Calculated mean nearest-neighbour distance, elastic constant C12 and elastic constant C13 of crystals that contain zinc

Listed: mean nearest-neighbour distance, elastic constant C12 and elastic constant C13 of 10 crystals that contain zinc. All values were calculated with MACE-MPA-0+D3(BJ) in MACE.

| crystal | mean nearest-neighbour distance (Å) | C12 (GPa) | C13 (GPa) |
|---|---|---|---|
| Zn3CdO4 (R3m) | 2.004 | 90.9 | 87.42 |
| ScZn3InO6 (R3m) | 2.012 | 136.4 | 86.70 |
| CaZnO2 (R3m) | 2.051 | 80.6 | 67.13 |
| ZnBe3Se3S (R3m) | 2.199 | 56.2 | 48.77 |
| ZnS (wurtzite) | 2.332 | 64.5 | 45.16 |
| Zn3Cd2HgS6 (P3m1) | 2.409 | 51.8 | 44.32 |
| Cs2Zn3SeN2 (P6/mmm) | 2.416 | 62.5 | -0.58 |
| ZnHgSe2 (R3m) | 2.512 | 39.0 | 38.08 |
| Zn3Cd2HgSe6 (P3m1) | 2.534 | 44.6 | 37.41 |
| MgZnCd2Se4 (P3m1) | 2.559 | 41.3 | 32.18 |

A higher elastic constant C13 tends to go with a smaller mean nearest-neighbour distance, though not in every case. Against the tendency, the mean nearest-neighbour distance of Zn3Cd2HgSe6 is larger than that of Cs2Zn3SeN2 (2.534 Å against 2.416 Å), although Zn3Cd2HgSe6 has the higher elastic constant C13 (37.41 GPa against -0.58 GPa). Of all entries, the mean nearest-neighbour distance is largest for MgZnCd2Se4, at 2.559 Å, and smallest for Zn3CdO4, at 2.004 Å. It is not shown by these calculations that all of the crystals can be made. Some exist only on paper.